## Computed defect formation energy and maximum shift of a host atom of phosphorus interstitials

This table gives calculated values of the defect formation energy and maximum shift of a host atom for 10 phosphorus interstitials. All values come from PBE calculations run in the unnamed plane-wave code.

```
crystal      crystal structure                                                                      defect  defect formation energy (eV)  max. shift of a host atom (Å)
GaP                zinc blende                                            P interstitial, cell of 33 atoms                          4.75                            0.7
GaIn2B3P3N3               P31m                                            P interstitial, cell of 37 atoms                          4.11                            1.1
NbPS                      Immm                                            P interstitial, cell of 31 atoms                          3.47                            1.1
Ga4AsP3                   Amm2                                            P interstitial, cell of 33 atoms                          3.31                            0.8
AlInP2                   P-4m2                                            P interstitial, cell of 33 atoms                          3.23                            1.0
AlGaPN                    P3m1  P interstitial, +0.8% biaxial strain in the (0001) plane, cell of 33 atoms                          2.52                            1.0
AgP2                    P2_1/c                                            P interstitial, cell of 25 atoms                          2.46                            1.5
SnP3                      R-3m                                            P interstitial, cell of 33 atoms                          1.85                            0.7
Ga4P3N                   P-4m2                                            P interstitial, cell of 33 atoms                          1.20                            0.9
Ca4BiPO                   I4mm                                            P interstitial, cell of 36 atoms                          0.91                            1.1
```

If you sort the crystals by maximum shift of a host atom, the defect formation energy column shows no clear pattern. Of all crystals in the table, the P interstitial in GaP has the highest defect formation energy (4.75 eV), and the P interstitial in Ca4BiPO has the lowest defect formation energy (0.91 eV).

The defects are neutral, and their energies are given for atoms exchanged with the pure elements.